This entry collects 12 crystals of two elements. For each one, the net spin moment per atom and Young's modulus were calculated with PBEsol, and the runs were done in VASP.

```
crystal             net moment per atom (μB)  Young's modulus (GPa)
SmS (rock salt)                         2.92                    115
NdS (rock salt)                         1.82                    106
VSe (rock salt)                         1.36                     48
Fe3W (Fm-3m)                            1.34                    214
CoRh (Cmcm)                             1.10                    270
MnCu3 (Cu3Au type)                      0.97                    145
FeCu3 (Cu3Au type)                      0.65                    102
TiCu (CsCl type)                        0.43                    117
Fe3N4 (Fd-3m)                           0.40                    279
CoAs (wurtzite)                         0.14                     97
Cd6Mo (Fm-3m)                           0.02                    104
FeO (I4/mmm)                            0.00                    107
```

Knowing the Young's modulus of a crystal here tells you little about its net spin moment per atom, because the two do not track each other in any clear way. Although the Young's modulus of NdS (106 GPa) nearly matches that of Cd6Mo (104 GPa), the net spin moment per atom of NdS is 1.82 μB, well away from the 0.02 μB of Cd6Mo.